Below are effective electron mass and band gap of 10 crystals of four elements. None of the values is measured. They were computed in SIESTA with AM05. These calculations start from structures relaxed with PBEsol. Mean atomic mass comes from the chemical formula, not from the calculations.

```
crystal              electron mass (mₑ)  mean atomic mass (u)  band gap (eV)
Al2Ga3InN6 (P31m)                   0.2                 38.50           2.20
Cd2SiSnO6 (R3)                      0.2                 46.76           1.59
KYCdAs2 (Cmc2_1)                    0.3                 78.05           0.69
YAl2GaN4 (Pmmm)                     0.3                 33.58           1.67
Cs3BiSbBr9 (P3m1)                   0.4                103.47           2.10
Sr3Zr2SnO9 (P4/mmm)                 0.4                 47.20           2.80
SrSn2PbO6 (I-42m)                   0.4                 62.82           1.37
SrCaZr2O6 (Fm-3m)                   0.5                 40.61           3.21
KYSi2O6 (I-42m)                     0.5                 28.02           3.49
KTlAs2F12 (P-1)                     0.9                 38.83           4.68
```

KTlAs2F12 has the largest band gap in the table: 4.68 eV. KYCdAs2 has the smallest: 0.69 eV. The band gap and the effective electron mass tend to rise together. Crystals with a larger band gap mostly have a larger effective electron mass. Not every pair fits. For Al2Ga3InN6, the band gap is 2.20 eV, larger than the 1.37 eV of SrSn2PbO6. Its effective electron mass of 0.2 mₑ is smaller than the 0.4 mₑ of SrSn2PbO6. Cd2SiSnO6 and KYCdAs2 form another exception. Cd2SiSnO6 has the larger band gap, at 1.59 eV against 0.69 eV. Yet its effective electron mass is smaller, at 0.2 mₑ against 0.3 mₑ.